I used the unnamed code with HSE06 to calculate the distance to the site's neighbours, change in volume per atom and density of states near the Fermi level of 9 point defects in crystals that contain cobalt. The table collects the results.

```
crystal   crystal structure                      defect  mean distance to neighbours (Å)  change in volume (%)  DOS within 0.4 eV of the Fermi level (states/eV per atom)
Co                      fcc                    12.5% Hf                            2.628                 14.38                                                       0.24
CoSi2              fluorite                    12.5% Cd                            2.488                  6.68                                                       0.30
Co3Si              P6_3/mmc  Sb-doped, cell of 24 atoms                            2.509                  3.37                                                       0.51
FeCo2Si             Heusler  Pt-doped, cell of 32 atoms                            2.537                  2.71                                                       0.12
CoPtO2                 R-3m                      25% Ag                            2.086                  1.85                                                       0.13
AlCo2Si2              P-3m1  Sn-doped, cell of 45 atoms                            2.431                  1.52                                                       0.23
TaAlCo2             Heusler  Zr-doped, cell of 32 atoms                            2.629                  0.94                                                       0.27
TiCoSi                P-62m  Fe-doped, cell of 27 atoms                            2.594                  0.06                                                       0.34
TaCo3            Cu3Au type                     12.5% W                            2.504                 -0.55                                                       0.43
```

Of the crystals listed, Sb-doped Co3Si has the highest density of states near the Fermi level (0.51 states/eV per atom) and Pt-doped FeCo2Si the lowest density of states near the Fermi level (0.12 states/eV per atom). Sorting the crystals by density of states near the Fermi level does not bring their change in volume per atom into any recognisable order.